# Bulk modulus, band gap and cohesive energy across crystals of three elements

We calculate the bulk modulus, band gap and cohesive energy of 7 crystals of three elements with r2SCAN in the unnamed plane-wave code and collect the values in the table below. The formula alone fixes the mean atomic mass, so it is not a calculated result.

| crystal | structure | bulk modulus (GPa) | band gap (eV) | cohesive energy (eV/atom) | mean atomic mass (u) |
|---|---|---|---|---|---|
| MgO2H2 | P-3m1 | 46 | 5.2 | 4.28 | 11.7 |
| KMgF3 | cubic perovskite | 78 | 8.2 | 4.62 | 24.1 |
| TiOF2 | P4_2/mmc | 148 | 2.4 | 5.75 | 25.5 |
| LiGeN | P6_3mc | 74 | 1.8 | 3.79 | 31.2 |
| PbZrO3 | Amm2 | 132 | 3.1 | 6.11 | 69.3 |
| BaTaO3 | Pm-3m | 195 | 0.0 | 6.85 | 73.3 |
| CsGeBr3 | Pm-3m | 26 | 0.7 | 2.93 | 89.1 |

BaTaO3 has the highest bulk modulus in the table, 195 GPa, and CsGeBr3 the lowest, 26 GPa. The table shows a tendency for the cohesive energy to increase with the bulk modulus. TiOF2 breaks the pattern relative to PbZrO3. Its bulk modulus is higher (148 GPa against 132 GPa), and still its cohesive energy is lower (5.75 eV/atom against 6.11 eV/atom). Of the crystals, 4 contain oxygen. Their mean bulk modulus is 130 GPa, compared with 59 GPa for the rest.